## Crystals of two elements: calculated volume per atom and minimum direct gap

The following table contains calculated values of the volume per atom and minimum direct gap for 8 crystals of two elements. The calculations were performed in the unnamed code with LDA+SOC. The mean atomic mass is not a calculated result. It follows directly from the chemical formula.

| crystal | structure | mean atomic mass (u) | volume per atom (Å³) | minimum direct gap (eV) |
|---|---|---|---|---|
| TiC | zinc blende | 29.9 | 12.5 | 0.28 |
| InP | zinc blende | 72.9 | 24.7 | 0.55 |
| SnC | zinc blende | 65.4 | 15.6 | 0.94 |
| Y2Se3 | P-3m1 | 82.9 | 25.0 | 1.38 |
| WS2 | P6_3/mmc | 82.7 | 17.1 | 1.69 |
| MoS2 | R3m | 53.4 | 16.9 | 1.76 |
| Y2S3 | P-3m1 | 54.8 | 22.0 | 1.80 |
| Y2O3 | P-3m1 | 45.2 | 12.9 | 4.68 |

Of the crystals in the table, Y2Se3 has the largest volume per atom, at 25.0 Å³, and TiC has the smallest, at 12.5 Å³. As a rule, though not without exceptions, the crystals with the higher mean atomic mass are also those with the larger volume per atom. This does not hold for SnC and MoS2. The mean atomic mass is 65.4 u for SnC and 53.4 u for MoS2, whereas the volume per atom is 15.6 Å³ for SnC and 16.9 Å³ for MoS2, so that the volume per atom of SnC is smaller. Going down the group for the one changing element, the volume per atom increases consistently: Y2O3 12.9 Å³, Y2S3 22.0 Å³, Y2Se3 25.0 Å³.